Using PET-OMat-S in UPET 0.3.1, the minimum optical phonon frequency and Young's modulus were calculated for 15 crystals that contain cobalt, and these values make up the table below.

```
crystal,min. optical phonon at Γ (cm⁻¹),Young's modulus (GPa)
TiAl2CoPt2 (Amm2),87.0,210
ZrCoSi2 (Pmn2_1),123.8,178
Co6Ir (R-3),132.0,234
LaCoPtSi2 (I-4m2),113.3,168
Co3Cu (P4/mmm),140.1,208
Nb3Co2Mo (Fmm2),128.3,176
Fe2Co2BC (Pm),145.3,205
LaMnCo (Imma),81.3,55
Ti2Ta2Co5Ni (P4mm),54.4,173
Mn3Co4 (R-3m),83.1,335
Zr4CoIr7 (C2/m),-80.2,262
Ti3Co4Rh (R-3m),114.2,137
Co2Mo (P6_3/mmc),46.4,275
Nb3Co (Pm-3n),120.5,215
Co3Ni2 (P-3m1),44.9,227
```

Knowing the minimum optical phonon frequency of a crystal in this table does not give a clear indication of its Young's modulus.

One thing to keep in mind when reading the table is that negative frequencies are really imaginary ones, so a structure that has them is not stable as it stands. Whether all of these crystals can be made is not something these calculations can show, and some of them are purely hypothetical.